# Table of mean nearest-neighbour distance and band gap for crystals that contain bismuth

The following values of mean nearest-neighbour distance and band gap for 10 crystals that contain bismuth are calculated, not measured. The calculations used r2SCAN+rVV10 as implemented in the unnamed plane-wave code. No calculation is needed for the mean atomic mass, which is determined by the formula.

```
crystal            mean nearest-neighbour distance (Å)  band gap (eV)  mean atomic mass (u)
BiTe (P-3m1)                                     3.095           0.00                168.29
InBi (P4/nmm)                                    3.082           0.00                161.90
BiSbTe2S (R3m)                                   2.972           0.44                123.60
Ge2BiSbTe5 (R3m)                                 2.939           0.29                123.78
Sc2Bi2AsCl (P3m1)                                2.876           0.00                103.04
BiBr3 (P2_1/c)                                   2.873           3.03                112.17
Bi2SeO2 (I4/mmm)                                 2.504           0.86                105.79
ScTi2BiO6 (R3)                                   2.047           0.00                 44.57
TaSn2BiO6 (Amm2)                                 2.029           2.57                 72.33
Li2VBiO6 (R3)                                    1.909           1.61                 36.98
```

The mean nearest-neighbour distance and the mean atomic mass tend to go up and down together across the table. Ge2BiSbTe5 does not follow this pattern: its mean atomic mass is higher than that of BiSbTe2S (123.78 u against 123.60 u), yet its mean nearest-neighbour distance is smaller (2.939 Å against 2.972 Å). In terms of mean nearest-neighbour distance, BiTe comes top with 3.095 Å and Li2VBiO6 bottom with 1.909 Å.